I ran HSE06@PBE calculations in GPAW on 11 films that contain barium to get their electron affinity, ionisation energy and minimum direct gap. The table gives the results. The crystal structures were relaxed beforehand with PBEsol, not with the method used here.

<table>
<tr><th>crystal</th><th>crystal structure</th><th>film</th><th>electron affinity (eV)</th><th>ionisation energy (eV)</th><th>minimum direct gap (eV)</th></tr>
<tr><td>BaSnO2(010)</td><td>P2_1/c</td><td>16.4 Å</td><td>1.40</td><td>4.0</td><td>2.6</td></tr>
<tr><td>Ba2ZnO3(001)</td><td>C2/c</td><td>18.7 Å</td><td>1.40</td><td>5.4</td><td>4.0</td></tr>
<tr><td>BaLa2ZrO6(001)</td><td>P2_1/c</td><td>6.0 Å</td><td>1.63</td><td>5.9</td><td>4.3</td></tr>
<tr><td>BaPbS2(11-20)</td><td>R-3m</td><td>8.7 Å</td><td>1.72</td><td>4.4</td><td>2.8</td></tr>
<tr><td>BaCaS2(11-20)</td><td>R-3m</td><td>6.3 Å</td><td>1.84</td><td>4.4</td><td>2.5</td></tr>
<tr><td>BaSe(001)</td><td>rock salt</td><td>9.8 Å</td><td>2.05</td><td>4.8</td><td>2.8</td></tr>
<tr><td>BaPCl(010)</td><td>Cc</td><td>4.7 Å</td><td>2.17</td><td>4.2</td><td>2.0</td></tr>
<tr><td>BaNaBi(10-10)</td><td>P-62m</td><td>14.8 Å</td><td>2.19</td><td>3.0</td><td>0.8</td></tr>
<tr><td>BaSeO3(010)</td><td>P2_1/m</td><td>11.3 Å</td><td>2.21</td><td>7.1</td><td>4.9</td></tr>
<tr><td>BaGa2As2(010)</td><td>P2_1/c</td><td>9.9 Å</td><td>2.52</td><td>3.7</td><td>1.2</td></tr>
<tr><td>BaZrS3(001)</td><td>Pnma</td><td>10.4 Å</td><td>4.30</td><td>6.4</td><td>2.1</td></tr>
</table>

On the whole, the ionisation energy is higher where the minimum direct gap is larger. An exception I find is BaPbS2(11-20), whose minimum direct gap (2.8 eV) is larger than that of BaZrS3(001) (2.1 eV) while its ionisation energy (4.4 eV) is lower than that of BaZrS3(001) (6.4 eV).

Mean minimum direct gap: 4.0 eV over the 4 crystals that contain oxygen, 2.0 eV over the rest. In this set the minimum direct gap is smallest for BaNaBi(10-10) (0.8 eV) and largest for BaSeO3(010) (4.9 eV).